Calculated density of states near the Fermi level, change in volume per atom and distance to the site's neighbours of tin-doped crystals

The following table holds the density of states near the Fermi level, change in volume per atom and distance to the site's neighbours of 13 tin-doped crystals. The values come from calculations in the unnamed code with HSE06.

| crystal | crystal structure | defect | DOS within 0.4 eV of the Fermi level (states/eV per atom) | change in volume (%) | mean distance to neighbours (Å) |
|---|---|---|---|---|---|
| CoSi2 | fluorite | Sn-doped, cell of 24 atoms | 0.2 | 6.73 | 2.6231 |
| AlPt3 | Cu3Au type | Sn-doped, cell of 32 atoms | 0.5 | 1.37 | 2.8052 |
| Al3Ni2 | P-3m1 | Sn-doped, cell of 30 atoms | 0.2 | 1.53 | 2.7411 |
| Ti3In | P6_3/mmc | Sn-doped, cell of 24 atoms | 0.6 | -0.22 | 2.9237 |
| AlPt2 | Pnma | Sn-doped, cell of 24 atoms | 0.3 | 2.24 | 2.7456 |
| TiAl3 | Cu3Au type | Sn-doped, cell of 32 atoms | 0.5 | 1.58 | 2.8707 |
| La2MgZn3Al4 | P-4m2 | Sn-doped, cell of 30 atoms | 0.3 | 1.16 | 2.7380 |
| Nb2WSi3C6 | P3m1 | Sn-doped, cell of 48 atoms | 0.2 | 4.26 | 2.3268 |
| AgPt3 | Cu3Au type | Sn-doped, cell of 32 atoms | 0.6 | 0.45 | 2.8022 |
| InTe | rock salt | Sn-doped, cell of 32 atoms | 0.4 | 0.47 | 3.1287 |
| Ti2GaN | P6_3/mmc | Sn-doped, cell of 32 atoms | 0.3 | 1.18 | 2.9059 |
| AlAs | NiAs type | Sn-doped, cell of 36 atoms | 0.1 | 1.80 | 2.7326 |
| Zr5Si3 | P6_3/mcm | Sn-doped, cell of 32 atoms | 0.4 | 1.53 | 2.9937 |

The density of states near the Fermi level and the distance to the site's neighbours tend to rise together: where the density of states near the Fermi level is higher, the distance to the site's neighbours is mostly larger as well. The tendency does not hold for Sn-doped AgPt3 compared with Sn-doped InTe. Although the density of states near the Fermi level of Sn-doped AgPt3 is higher, at 0.6 states/eV per atom against 0.4 states/eV per atom, its distance to the site's neighbours of 2.8022 Å is smaller than the 3.1287 Å of Sn-doped InTe. Splitting the table gives 3 crystals that contain silicon, with a mean distance to the site's neighbours of 2.6479 Å. The other crystals average 2.8394 Å.